The table below covers 13 point defects in crystals that contain titanium. For each one it gives the density of states near the Fermi level and distance to the site's neighbours as I computed them with PBEsol in the unnamed plane-wave code.

| crystal | crystal structure | defect | DOS within 0.4 eV of the Fermi level (states/eV per atom) | mean distance to neighbours (Å) |
|---|---|---|---|---|
| TiSnSe | P3m1 | P-doped, cell of 27 atoms | 0.62 | 2.43 |
| TiW | Cmmm | Sc-doped, cell of 32 atoms | 1.23 | 2.78 |
| HfTi4N5 | R-3m | O-doped, cell of 40 atoms | 0.39 | 2.19 |
| Zr3Ti3SiGe2 | P-62m | Sb-doped, cell of 54 atoms | 0.71 | 2.85 |
| Ti2Pd | I4/mmm | 11.1% Pt | 0.76 | 2.71 |
| Ti4NbAl2C3 | R3m | S-doped, cell of 40 atoms | 0.39 | 2.28 |
| Ti5Si3 | P6_3/mcm | V-doped, cell of 48 atoms | 0.69 | 2.55 |
| TiAs | NiAs type | Fe-doped, −0.8% biaxial strain in the (0001) plane, cell of 36 atoms | 0.77 | 2.49 |
| ZrTiSi2 | Pmn2_1 | Al-doped, cell of 32 atoms | 0.38 | 2.68 |
| HfTi2N3 | P-3m1 | F-doped, cell of 24 atoms | 0.41 | 2.31 |
| Ti2CrN3 | Immm | 10% Bi | 0.39 | 2.28 |
| Hf2Ti4C3N3 | Cm | 12.5% Fe | 0.35 | 2.15 |
| Zr2HfTiN4 | P2/m | W-doped, cell of 32 atoms | 0.35 | 2.23 |

I get a mean density of states near the Fermi level of 0.38 states/eV per atom for the 5 crystals that contain nitrogen and 0.69 states/eV per atom for all others. The density of states near the Fermi level and the distance to the site's neighbours follow each other fairly well: a higher density of states near the Fermi level mostly means a larger distance to the site's neighbours, with some exceptions. I'd point to F-doped HfTi2N3 and Al-doped ZrTiSi2 as one exception. The density of states near the Fermi level is 0.41 states/eV per atom for F-doped HfTi2N3 and 0.38 states/eV per atom for Al-doped ZrTiSi2, while the distance to the site's neighbours is 2.31 Å for F-doped HfTi2N3 and 2.68 Å for Al-doped ZrTiSi2, so the distance to the site's neighbours of F-doped HfTi2N3 is smaller despite its higher density of states near the Fermi level.